# Table of maximum atomic spin moment and gap between filled and empty levels: point defects in crystals that contain hafnium

Here we compare 11 point defects in crystals that contain hafnium by their maximum atomic spin moment and gap between filled and empty levels. The values are not measured but calculated, with r2SCAN in VASP 6.6.1.

| crystal | crystal structure | defect | max. spin moment of an atom (μB) | gap between filled and empty levels (eV) |
|---|---|---|---|---|
| ZrHf3O8 | Amm2 | Sc-doped, cell of 24 atoms | 0.17 | 0.00 |
| HfTiO4 | P2_1/m | N-doped, cell of 24 atoms | 0.53 | 1.34 |
| HfO2 | P2_1/c | 25% Cd | 0.46 | 0.00 |
| Hf3N4 | I-43d | 4.17% Pd | 0.00 | 0.00 |
| SrHfO3 | Pnma | Sr vacancy, cell of 39 atoms | 0.17 | 0.00 |
| ThHf2O6 | P-31m | 16.7% N | 0.55 | 1.52 |
| Zr2HfTiO8 | Cmmm | P-doped, cell of 24 atoms | 0.34 | 0.87 |
| HfSnO4 | Pmn2_1 | 6.25% N | 0.58 | 1.50 |
| ZrHfO4 | I-4m2 | 20% Y | 0.13 | 0.00 |
| ZrHfTi2O8 | Cmm2 | 25% V | 0.98 | 0.66 |
| HfSn3O8 | C222 | Sn vacancy (site 2 of 2), cell of 35 atoms | 0.74 | 0.67 |

Crystals with a larger maximum atomic spin moment mostly have a larger gap between filled and empty levels as well. Compare ZrHfTi2O8 with 25% V with N-doped HfTiO4. The maximum atomic spin moment of ZrHfTi2O8 with 25% V is 0.98 μB, that of N-doped HfTiO4 0.53 μB, and yet the gap between filled and empty levels of ZrHfTi2O8 with 25% V (0.66 eV) is smaller than that of N-doped HfTiO4 (1.34 eV).